## Crystals of space group Pm that contain tin: density, formation energy and volume per atom

For 10 crystals of space group Pm that contain tin, the density, formation energy and volume per atom were calculated with r2SCAN using the unnamed code, and the results are given below. Unlike the other columns, the mean atomic mass is determined by the composition alone and does not come from the calculations.

| crystal | density (g/cm³) | formation energy (eV/atom) | mean atomic mass (u) | volume per atom (Å³) |
|---|---|---|---|---|
| Si7SnC8 | 3.89 | -0.154 | 25.7 | 10.983 |
| Si4GeSnN8 | 4.23 | -0.777 | 29.7 | 11.645 |
| WSnO5 | 6.72 | -1.943 | 54.6 | 13.509 |
| Nb3Co3Si2GeSn | 7.55 | -0.225 | 70.3 | 15.468 |
| Ni2Ru2Si2GeSn | 8.20 | -0.333 | 70.9 | 14.361 |
| Cs4Sn4BrCl11 | 3.72 | -1.632 | 73.8 | 32.933 |
| Ni2Cu3AgSn2 | 9.52 | 0.036 | 81.7 | 14.245 |
| Ge5Sn3 | 5.48 | 0.059 | 89.9 | 27.229 |
| Cu2Ag10Sn3Sb | 9.60 | 0.060 | 105.2 | 18.206 |
| Ag5PdSn2 | 10.05 | -0.073 | 110.4 | 18.238 |

Crystals with a larger volume per atom tend to have a higher mean atomic mass as well. Against this tendency, the mean atomic mass of Cs4Sn4BrCl11 (73.8 u) is lower than that of Cu2Ag10Sn3Sb (105.2 u), even though the volume per atom of Cs4Sn4BrCl11 (32.933 Å³) is larger than that of Cu2Ag10Sn3Sb (18.206 Å³). The volume per atom ranges from 10.983 Å³ for Si7SnC8 to 32.933 Å³ for Cs4Sn4BrCl11.

The ability to make all of these crystals is not demonstrated by the calculations. Some exist only on paper.